For 6 crystals of space group Pmm2, the density, density of states near the Fermi level, mean nearest-neighbour distance and formation energy given here were computed at the r2SCAN+D3(BJ) level using VASP.

<table>
<tr><th>crystal</th><th>density (g/cm³)</th><th>DOS within 0.2 eV of the Fermi level (states/eV per atom)</th><th>mean nearest-neighbour distance (Å)</th><th>formation energy (eV/atom)</th></tr>
<tr><td>ZnCdSn2O4</td><td>5.9</td><td>0.10</td><td>2.079</td><td>-1.1966</td></tr>
<tr><td>SiGeSb2Cl2</td><td>3.9</td><td>0.35</td><td>2.443</td><td>0.0257</td></tr>
<tr><td>AlB3SbN3</td><td>3.6</td><td>0.11</td><td>1.585</td><td>-0.0563</td></tr>
<tr><td>SiGeP2Cl2</td><td>2.7</td><td>0.31</td><td>2.250</td><td>-0.0526</td></tr>
<tr><td>SiGeSn2</td><td>5.1</td><td>0.03</td><td>2.550</td><td>0.1263</td></tr>
<tr><td>Cu2GeSnO6</td><td>5.8</td><td>0.45</td><td>1.882</td><td>-1.2210</td></tr>
</table>

There is a general tendency for the mean nearest-neighbour distance to increase along with the formation energy, with some departures from it. The trend does not hold for AlB3SbN3 and ZnCdSn2O4. Although the formation energy of AlB3SbN3 is higher (-0.0563 eV/atom compared with -1.1966 eV/atom), its mean nearest-neighbour distance of 1.585 Å is smaller than the 2.079 Å of ZnCdSn2O4. Splitting the table by whether the crystals contain silicon gives mean formation energies of 0.0331 eV/atom for those 3 and -0.8246 eV/atom for the rest.